### The density of states near the Fermi level and maximum atomic spin moment of crystals of three elements from calculation

We calculated the density of states near the Fermi level and maximum atomic spin moment of 11 crystals of three elements with rSCAN in VASP. The table collects the results. The calculations use structures previously relaxed with PBEsol.

| crystal | structure | DOS within 0.2 eV of the Fermi level (states/eV per atom) | max. spin moment of an atom (μB) |
|---|---|---|---|
| TiFeO3 | R3c | 0.1 | 3.748 |
| Mn2FePt | F-43m | 0.8 | 3.648 |
| CrCuTe2 | P-3m1 | 0.3 | 3.392 |
| CrAs2O6 | P-31m | 0.3 | 3.046 |
| Co5Ni2Pt3 | P4/mmm | 1.0 | 2.069 |
| CoNiPt2 | R3m | 1.0 | 2.046 |
| Cr2AlAs | P2_1 | 0.8 | 1.962 |
| Co2NiPd | P2_1/m | 0.8 | 1.939 |
| Co2NiRu | Cm | 1.0 | 1.918 |
| TiCo2Sn | Heusler | 0.2 | 1.185 |
| Al2CoIr | P4/mmm | 0.2 | 0.560 |

In the table, the largest maximum atomic spin moment belongs to TiFeO3 (3.748 μB) and the smallest maximum atomic spin moment to Al2CoIr (0.560 μB). The density of states near the Fermi level and the maximum atomic spin moment show no clear relation in this table. The 6 crystals that contain cobalt have a mean maximum atomic spin moment of 1.619 μB, the others one of 3.159 μB.